Here are 9 crystals of two elements with their Fermi velocity and volume per atom. These values come from PBE calculations run in VASP.

```
crystal   structure  mean Fermi velocity (×10⁵ m/s)  volume per atom (Å³)
NbCu         P4/mmm                            5.31                15.070
AgW3     Cu3Au type                            6.17                16.170
TmSb      NiAs type                            0.68                31.024
TaC2         P6/mmm                            7.68                 9.227
Ni3Sn         Fm-3m                            4.59                13.084
YB2          I4/mmm                            5.15                15.568
Si3C           Fmm2                            6.06                15.649
La2C           R-3m                            3.79                27.954
TiGe2        I4/mmm                            4.23                16.413
```

Looking down the columns, crystals with a higher Fermi velocity usually show a smaller volume per atom. AgW3 and Ni3Sn go against the trend. The Fermi velocity is higher for AgW3 (6.17 ×10⁵ m/s versus 4.59 ×10⁵ m/s), but the volume per atom of AgW3 (16.170 Å³) is larger than that of Ni3Sn (13.084 Å³). Of all the entries, TaC2 has the smallest volume per atom (9.227 Å³), while TmSb has the largest (31.024 Å³).

PBE usually gives volumes slightly larger than measured, and so densities slightly too low.